### Electron affinity and minimum direct gap for a set of sheets that contain sulfur

We start with a table of 6 sheets that contain sulfur. Its columns show the electron affinity and minimum direct gap, each calculated with GPAW at the PBE level. The crystal structures used here had already been relaxed with rev-vdW-DF2, which is a different method.

<table>
<tr><th>crystal</th><th>form</th><th>electron affinity (eV)</th><th>minimum direct gap (eV)</th></tr>
<tr><td>Sc2Ge2S5</td><td>2 layers</td><td>5.05</td><td>0.996</td></tr>
<tr><td>Ge2Sb2S5</td><td>2 layers</td><td>4.91</td><td>0.457</td></tr>
<tr><td>MoS2</td><td>2 layers</td><td>4.23</td><td>1.693</td></tr>
<tr><td>WS2</td><td>3 layers</td><td>3.99</td><td>1.854</td></tr>
<tr><td>GeSnS2</td><td>single layer</td><td>3.83</td><td>1.438</td></tr>
<tr><td>GePbS3</td><td>single layer</td><td>3.43</td><td>2.236</td></tr>
</table>

The largest minimum direct gap in this table is that of GePbS3, 2.236 eV, while the smallest is that of Ge2Sb2S5, 0.457 eV. There is a tendency here: the larger the minimum direct gap, the smaller the electron affinity. It does not hold for every pair. Compared with Ge2Sb2S5, Sc2Ge2S5 has the larger minimum direct gap (0.996 eV against 0.457 eV), yet its electron affinity of 5.05 eV is larger than the 4.91 eV of Ge2Sb2S5.